# Crystals that contain bismuth: formation energies

Using PBE+D3(BJ) as implemented in Quantum ESPRESSO, the formation energies of 17 crystals that contain bismuth were calculated. The results are shown below. The column for mean atomic mass needs no calculation, since it follows from the chemical formula.

| crystal | structure | mean atomic mass (u) | formation energy (eV/atom) |
|---|---|---|---|
| BiSb3S6 | R3m | 77 | −0.3740 |
| GaIn5Bi5P | Pmm2 | 143 | 0.0383 |
| Bi4Te5Se | Pm | 155 | −0.2485 |
| Sr3BiP | P-6m2 | 101 | −0.7362 |
| BiSbTe3 | P2_1/m | 143 | −0.1738 |
| Bi3Se4 | R-3m | 135 | −0.3274 |
| BiSb3Te6 | R-3m | 134 | −0.1502 |
| Bi3SbTe3S3 | R3m | 123 | −0.2891 |
| BiSbS3 | C2/m | 85 | −0.3902 |
| Bi4TeSe2S3 | P2/m | 122 | −0.3681 |
| Mg3Bi2 | P-3m1 | 98 | −0.2140 |
| Bi2Sb4Te9 | C2/m | 137 | −0.1610 |
| BiSb3Se6 | R3m | 105 | −0.3002 |
| Hg2BiBr | R3m | 173 | −0.0955 |
| GeBi2I2 | R-3m | 149 | −0.3238 |
| LiInBi4Sb4Te14 | P2/m | 135 | −0.2366 |
| BiSbS3 | R3m | 85 | −0.4069 |

In general, the mean atomic mass tends to be higher where the formation energy is higher, though not in every case. BiSb3Te6 goes against this trend. Its formation energy is higher than that of GeBi2I2, −0.1502 eV/atom against −0.3238 eV/atom. Yet its mean atomic mass is lower, 134 u against 149 u. With formation energies of −0.3740 eV/atom and −0.3681 eV/atom, BiSb3S6 and Bi4TeSe2S3 are almost alike in this respect, yet their mean atomic masses of 77 u and 122 u are clearly apart. Of all entries, Sr3BiP has the lowest formation energy at −0.7362 eV/atom, and GaIn5Bi5P the highest at 0.0383 eV/atom.